### Results for films that contain aluminium: work function and density of states near the Fermi level

Here we collect 8 films that contain aluminium and their work function and density of states near the Fermi level. Every value was calculated with SCAN, using GPAW. The structures used here come from an earlier relaxation with PBE.

| crystal | crystal structure | film | work function (eV) | DOS within 0.2 eV of the Fermi level (states/eV per atom) |
|---|---|---|---|---|
| Al3Co2Ag2(010) | Cm | 4.3 Å | 4.2 | 1.31 |
| NaAlGe(100) | P4/nmm | 10.5 Å | 3.6 | 0.17 |
| GaAlAs2(110) | P4/mmm | 13.4 Å | 4.8 | 0.55 |
| Al2Ga(001) | I4/mmm | 17.6 Å | 4.3 | 0.38 |
| TiAl3Pt(001) | – | 10 Å, Pt at the surface | 4.9 | 0.68 |
| TiAl4(001) | – | 10 Å, Al at the surface | 3.8 | 0.57 |
| VAl(110) | P4/mmm | 15.1 Å | 4.3 | 0.59 |
| Al2NiPt(100) | Pmn2_1 | 8.3 Å | 4.9 | 0.43 |

Of all crystals in the table, Al3Co2Ag2(010) has the highest density of states near the Fermi level (1.31 states/eV per atom) and NaAlGe(100) the lowest density of states near the Fermi level (0.17 states/eV per atom). Sorting by density of states near the Fermi level does not bring the work function into any recognisable order.